Crystals that contain tungsten: volume per atom, maximum zone-centre phonon frequency without LO shift and formation energy

Calculations with PET-OMAD-S in UPET give the volume per atom, maximum zone-centre phonon frequency without LO shift and formation energy shown here. The set holds 10 crystals that contain tungsten.

```
crystal             volume per atom (Å³)  max. phonon at Γ, no LO shift (cm⁻¹)  formation energy (eV/atom)
HfTiWC3 (P3m1)                     10.71                                 696.2                      -0.666
TaW2CN2 (Amm2)                     10.39                                 650.7                      -0.522
W5MoN6 (Imm2)                      10.07                                 525.6                      -0.339
VW2Si3 (Cm)                        13.83                                 446.5                      -0.311
WSi2 (P6_222)                      13.32                                 408.0                      -0.387
Hf2W2PbS6 (P4/mmm)                 19.07                                 388.6                      -0.724
Ta2Al12WMo (Pmmm)                  15.18                                 369.3                      -0.256
Ti3Zn4W3 (Amm2)                    14.75                                 358.6                       0.105
NbAl2W5 (P-4m2)                    15.48                                 335.1                      -0.063
TaWGe (P4/nmm)                     16.13                                 249.9                      -0.099
```

- Crystals with a higher formation energy mostly have a lower maximum zone-centre phonon frequency without LO shift. The trend is not strict.
- One exception is W5MoN6 compared with Hf2W2PbS6. The formation energy of W5MoN6 is higher (-0.339 eV/atom against -0.724 eV/atom). Its maximum zone-centre phonon frequency without LO shift, 525.6 cm⁻¹, is still higher than the 388.6 cm⁻¹ of Hf2W2PbS6.
- The highest formation energy belongs to Ti3Zn4W3 (0.105 eV/atom). The lowest formation energy belongs to Hf2W2PbS6 (-0.724 eV/atom).